## Crystals of space group P4/mmm: band gap, density and effective electron mass

For 8 crystals of space group P4/mmm, the table gives the band gap, density and effective electron mass calculated with PBEsol in VASP.

```
crystal     band gap (eV)  density (g/cm³)  electron mass (mₑ)
LiLaSn2O6            1.68             6.04                0.23
Cs2ZnPbBr6           0.75             4.82                0.35
Hf3SnO8              1.71            10.15                0.36
Ba2YNbO6             2.08             6.09                0.69
K2LiInCl6            1.37             2.58                0.59
La2ScAlSe6           0.41             5.59                0.35
BaHfSnPbO6           2.09             8.80                0.42
Ba3HfSn2O9           1.58             7.63                0.25
```

Density and band gap tend to rise together here: a larger band gap mostly comes with a higher density. One exception is K2LiInCl6: its band gap is larger than that of La2ScAlSe6 (1.37 eV against 0.41 eV), yet its density is lower (2.58 g/cm³ against 5.59 g/cm³). The band gap of LiLaSn2O6 is 1.68 eV, close to the 1.71 eV of Hf3SnO8, yet the density is 6.04 g/cm³ against 10.15 g/cm³.

With PBEsol, calculated band gaps usually come out smaller than measured values.